**Summary of effective electron mass and minimum direct gap in crystals that contain nitrogen**

The table lists the effective electron mass and minimum direct gap of 16 crystals that contain nitrogen, calculated with LDA in GPAW 26.7.0. Prior to these calculations, each structure was relaxed using r2SCAN.

```
crystal,structure,electron mass (mₑ),minimum direct gap (eV)
InAlN2,Pca2_1,0.198,1.572
Al6AsN5,P31m,0.276,2.875
ScAl2GaN4,Pm,0.327,3.414
B2PN,P-4m2,0.327,1.186
Si6Ge3Sn3N16,P1,0.358,2.654
Si3Ge3N8,Cc,0.405,3.585
AlBN2,P-4m2,0.417,3.039
RbTaN2,R-3m,0.433,1.644
LaSc4InN6,C2/m,0.437,1.351
Sc2AlIn3N6,Pm,0.466,1.695
Sc3Al2InN6,C2,0.470,1.647
Sc3Ga2InN6,C2,0.524,1.663
LiTaN2,R-3m,0.526,1.858
Hf3Si6Ge3N16,P1,0.527,2.937
HfZnN2,R-3m,0.557,2.560
ZrBN2Cl,I-4m2,1.227,2.745
```

Within this set, effective electron mass and minimum direct gap appear unrelated. Of all entries, ZrBN2Cl has the largest effective electron mass, at 1.227 mₑ, and InAlN2 the smallest, at 0.198 mₑ. Averaged over the 3 entries that contain boron, the effective electron mass is 0.657 mₑ. For the rest it is 0.423 mₑ. LiTaN2 and Hf3Si6Ge3N16 have nearly the same effective electron mass (0.526 mₑ and 0.527 mₑ) but clearly different minimum direct gaps (1.858 eV and 2.937 eV). These results say nothing about whether each crystal can be made, and some are known only on paper.